Scandium-doped crystals: distance to the site's neighbours and change in volume per atom

The table below lists 14 scandium-doped crystals with their distance to the site's neighbours and change in volume per atom, all calculated with rVV10 in the unnamed plane-wave code.

<table>
<tr><th>crystal</th><th>crystal structure</th><th>defect</th><th>mean distance to neighbours (Å)</th><th>change in volume (%)</th></tr>
<tr><td>Sb2Te3</td><td>R-3m</td><td>Sc-doped, cell of 35 atoms</td><td>2.99</td><td>-0.32</td></tr>
<tr><td>MoTe2</td><td>P6_3/mmc</td><td>Sc-doped, cell of 24 atoms</td><td>2.87</td><td>1.93</td></tr>
<tr><td>SnS2</td><td>R-3m</td><td>Sc-doped, cell of 36 atoms</td><td>2.61</td><td>-1.42</td></tr>
<tr><td>WTe2</td><td>P6_3/mmc</td><td>Sc-doped, cell of 24 atoms</td><td>2.88</td><td>2.04</td></tr>
<tr><td>WMo3Te6Se2</td><td>P3m1</td><td>Sc-doped, cell of 48 atoms</td><td>2.78</td><td>1.19</td></tr>
<tr><td>TaMoTeSe3</td><td>P3m1</td><td>Sc-doped, cell of 24 atoms</td><td>2.77</td><td>2.02</td></tr>
<tr><td>SnSe2</td><td>CdI2 type</td><td>Sc-doped, cell of 27 atoms</td><td>2.75</td><td>-1.68</td></tr>
<tr><td>TiTe2</td><td>CdI2 type</td><td>Sc-doped, cell of 27 atoms</td><td>2.89</td><td>1.32</td></tr>
<tr><td>TaS2</td><td>R-3m</td><td>Sc-doped, cell of 24 atoms</td><td>2.54</td><td>1.53</td></tr>
<tr><td>Ge2BiSbTe5</td><td>R3m</td><td>Sc-doped, cell of 36 atoms</td><td>3.00</td><td>-0.74</td></tr>
<tr><td>Bi4Sb2Te9</td><td>C2/m</td><td>Sc-doped, cell of 30 atoms</td><td>3.01</td><td>-0.66</td></tr>
<tr><td>ThBaBr6</td><td>Pmma</td><td>Sc-doped, cell of 32 atoms</td><td>3.04</td><td>-1.18</td></tr>
<tr><td>WMoTe3S</td><td>P3m1</td><td>Sc-doped, cell of 24 atoms</td><td>2.85</td><td>1.24</td></tr>
<tr><td>MoSe2</td><td>P6_3/mmc</td><td>Sc-doped, cell of 24 atoms</td><td>2.64</td><td>1.79</td></tr>
</table>

The distance to the site's neighbours and the change in volume per atom appear unrelated in this table, at least in any clear way. Among the 5 crystals that contain molybdenum, the mean change in volume per atom comes to 1.63 %. The other crystals reach a mean of -0.12 %. Looking at the change in volume per atom, Sc-doped WTe2 comes out on top with 2.04 %, and Sc-doped SnSe2 comes last with -1.68 %.